### Minimum direct gap, effective electron mass and effective hole mass across crystals of four elements

For 8 crystals of four elements, the minimum direct gap, effective electron mass and effective hole mass given here were computed with PBE, using CP2K 2026.2. Before these calculations, each structure was relaxed with PBEsol.

<table>
<tr><th>crystal</th><th>structure</th><th>minimum direct gap (eV)</th><th>electron mass (mₑ)</th><th>hole mass (mₑ)</th></tr>
<tr><td>BaHfAl2O6</td><td>I-42m</td><td>3.5</td><td>1.564</td><td>0.98</td></tr>
<tr><td>HfSi2SnO8</td><td>P3m1</td><td>3.0</td><td>1.012</td><td>2.11</td></tr>
<tr><td>BaTiAl2O6</td><td>P2_1/m</td><td>2.0</td><td>1.000</td><td>1.44</td></tr>
<tr><td>AlGaB2N4</td><td>Cm</td><td>4.0</td><td>0.735</td><td>0.69</td></tr>
<tr><td>LaYSc2O6</td><td>Fm-3m</td><td>2.5</td><td>0.513</td><td>0.71</td></tr>
<tr><td>Sc2AlInN4</td><td>R3m</td><td>1.6</td><td>0.438</td><td>0.61</td></tr>
<tr><td>Y2Sc2InN5</td><td>R3m</td><td>1.2</td><td>0.340</td><td>0.42</td></tr>
<tr><td>GePb4Te4Se</td><td>R3m</td><td>0.4</td><td>0.116</td><td>0.18</td></tr>
</table>

The effective electron mass and the minimum direct gap move largely in step, and a larger minimum direct gap is found mostly among the crystals whose effective electron mass is larger. Compare HfSi2SnO8 with AlGaB2N4. The former has the larger effective electron mass, 1.012 mₑ against 0.735 mₑ, but its minimum direct gap is smaller, 3.0 eV against 4.0 eV. At 4.0 eV, the minimum direct gap of AlGaB2N4 is the largest listed, whereas that of GePb4Te4Se, at 0.4 eV, is the smallest.

Not all of the crystals listed here are necessarily accessible in practice, since calculations of this kind do not settle that question, and some exist only on paper.